The Poisson's ratio, shear modulus and Debye temperature in this table came from PET-OMat-S calculations run in UPET 0.3.1, one for each of the 11 crystals that contain nickel.

```
crystal	Poisson's ratio	shear modulus (GPa)	elastic Debye temperature (K)
Ni2SiGe (P2_1)	0.3949	32.9	307.6
AlNi2Ge (Heusler)	0.3808	38.9	335.2
Co2NiMo2 (I4/mmm)	0.3760	60.1	360.1
NiPdGe2 (Pmm2)	0.3628	36.8	280.7
Co5NiAg6 (P3m1)	0.3520	40.6	282.8
Al4CoNiPt2 (P4/mmm)	0.3392	62.1	359.1
Al3CoNiAg (P3m1)	0.3364	48.9	390.8
V2NiRuSi2 (R3m)	0.3318	61.2	435.6
FeCoNi6B4 (Amm2)	0.3239	99.0	567.1
FeCoNiPt (P4/mmm)	0.2909	91.6	390.9
Fe2Co2Ni3Pd (Pmm2)	0.1852	85.9	443.9
```

As a tendency rather than a strict rule, the crystals with the higher Debye temperatures also had the higher shear moduli. An exception we marked was Al3CoNiAg. Its Debye temperature of 390.8 K was higher than the 359.1 K of Al4CoNiPt2, but its shear modulus of 48.9 GPa came out lower than the 62.1 GPa of Al4CoNiPt2. The 3 crystals that contain iron had a mean shear modulus of 92.2 GPa, compared with 47.7 GPa for the others.